We calculated maximum atomic spin moment, band gap on the k-point mesh and volume per atom for 12 crystals of space group C2/m. The method was PBE+U and the program was VASP 6.6.1. The results are collected in the table below. Zero stands for any gap under 0.1 eV.

| crystal | max. spin moment of an atom (μB) | gap on the k-point mesh (eV) | volume per atom (Å³) |
|---|---|---|---|
| CaVPbO5 | 0.00 | 0.4 | 14.3 |
| V4InO10 | 0.52 | 0.0 | 14.2 |
| V4In2O9 | 1.12 | 0.3 | 13.8 |
| CsNa7Ni2O6 | 1.63 | 1.8 | 16.4 |
| Li3Cr2AgO6 | 2.24 | 0.3 | 9.9 |
| Cs2NiF5 | 2.29 | 2.3 | 19.4 |
| CoNiMo2O8 | 2.72 | 2.4 | 12.8 |
| Cs2Cr2Bi2O7 | 2.80 | 1.3 | 22.8 |
| Cr4GeO8 | 2.98 | 0.3 | 11.7 |
| FeCo4SbO8 | 4.27 | 0.9 | 11.5 |
| RbFeCoF6 | 4.42 | 2.1 | 16.1 |
| Gd6Rh4Te15 | 6.91 | 0.0 | 28.4 |

For the band gap on the k-point mesh, a mean of 2.2 eV holds for the 3 crystals that contain nickel, and a mean of 0.6 eV for the others. Knowing the band gap on the k-point mesh of a crystal here tells us little about its volume per atom. The two are not clearly related.